## Maximum atomic spin moment and maximum gap near the Fermi level of point defects in crystals that contain sulfur

The table below lists the maximum atomic spin moment and maximum gap near the Fermi level of 10 point defects in crystals that contain sulfur, all calculated with HSEsol in VASP 6.6.1. The atomic positions and cell shapes come from an earlier relaxation with PBE.

```
crystal    crystal structure                                                      defect  max. spin moment of an atom (μB)  max. gap near the Fermi level (eV)
ZrHf2S6                    –  S vacancy (next to 2 Hf and 1 Zr), sheet, cell of 26 atoms                              0.20                                1.85
WS2                        –                            P-doped, sheet, cell of 36 atoms                              0.09                                1.83
MgHgS2                   R3m                                Mg vacancy, cell of 27 atoms                              0.16                                1.30
MoSeS                      –                           Ta-doped, sheet, cell of 36 atoms                              0.11                                1.33
CdZnS2                  P3m1                                Cd vacancy, cell of 35 atoms                              0.28                                1.91
Mg2SeS                  P3m1                                   P-doped, cell of 36 atoms                              0.30                                2.15
Ge2SeS                     –                                              12.5% P, sheet                              0.11                                1.06
Sc2CdS4                  I-4                                  Zn-doped, cell of 35 atoms                              0.13                                2.94
SnSeS                     C2                                  As-doped, cell of 24 atoms                              0.29                                0.44
La3AgSiS7               P6_3                                                     3.57% P                              0.30                                1.71
```

The maximum gap near the Fermi level ranges from 0.44 eV for As-doped SnSeS up to 2.94 eV for Zn-doped Sc2CdS4. If we sort the crystals by maximum atomic spin moment, their maximum gap near the Fermi level follows no clear pattern. The 4 crystals that contain selenium have a mean maximum gap near the Fermi level of 1.25 eV, the others one of 1.92 eV.